## Crystals that contain nitrogen and their Poisson's ratio and estimated Vickers hardness

Each of the 7 crystals that contain nitrogen below appears with its Poisson's ratio and estimated Vickers hardness, computed with PET-OMat-S in UPET 0.3.1.

```
crystal    structure  Poisson's ratio  estimated Vickers hardness (GPa)
AlGa2As2N         Pm             0.26                               7.1
Sn3N4         P6_3/m             0.38                               4.4
Ga5P4N          Imm2             0.23                               8.3
Si5SnN8         R-3m             0.18                              31.0
GaB2PN2        I-4m2             0.19                              22.9
Al5GaN6         P31m             0.23                              18.4
SiGeSnN4      P2_1/m             0.31                              10.6
```

The Poisson's ratio ranges from 0.18 for Si5SnN8 to 0.38 for Sn3N4. Across the table, Poisson's ratio and estimated Vickers hardness tend to move in opposite directions: where the Poisson's ratio is higher, the estimated Vickers hardness is mostly lower. For SiGeSnN4 and AlGa2As2N, the tendency is reversed. Although SiGeSnN4 has the higher Poisson's ratio (0.31 against 0.26), its estimated Vickers hardness of 10.6 GPa is higher than that of AlGa2As2N, 7.1 GPa.